Point defects in crystals that contain bismuth: outward shift of the neighbours and maximum gap near the Fermi level

Calculations with LDA in VASP 6.6.1 gave the outward shift of the neighbours and maximum gap near the Fermi level of 10 point defects in crystals that contain bismuth, which are collected in the table.

```
crystal    crystal structure                                                              defect  mean outward shift of neighbours (Å)  max. gap near the Fermi level (eV)
MgTiBi2O6                 R3                   Ti-on-Bi antisite (site 2 of 2), cell of 30 atoms                                 −0.27                               2.098
ZrPbBi2O6                 R3                          Bi vacancy (site 2 of 2), cell of 29 atoms                                  0.36                               0.881
BiSb3Te6                   –            Sb-on-Te antisite (site 5 of 6), sheet, cell of 20 atoms                                 −0.10                               0.628
ScBiTeSeS                  –   Te-on-S antisite (next to 2 Bi and 4 Sc), sheet, cell of 20 atoms                                  0.14                               0.577
BiSbTeSe2                  –  Se-on-Te antisite (next to 2 Bi and 4 Sb), sheet, cell of 20 atoms                                 −0.08                               0.536
SnBiSbS4                   –                          Bi-on-Sb antisite, sheet, cell of 28 atoms                                  0.06                               0.526
BiSbTe3                    –                                 Sb vacancy, sheet, cell of 19 atoms                                 −0.47                               0.502
Bi3SbSe6                   –                   Se vacancy (site 2 of 6), sheet, cell of 19 atoms                                 −0.06                               0.445
TlBiTeSe                 R3m                                        Bi vacancy, cell of 27 atoms                                  0.09                               0.412
GeBiSbTe4                  –                                 Ge vacancy, sheet, cell of 27 atoms                                 −0.29                               0.306
```

The values of the outward shift of the neighbours and of the maximum gap near the Fermi level appear unrelated in this table. The mean outward shift of the neighbours is −0.16 Å among the 6 crystals that contain antimony and 0.08 Å among the remainder.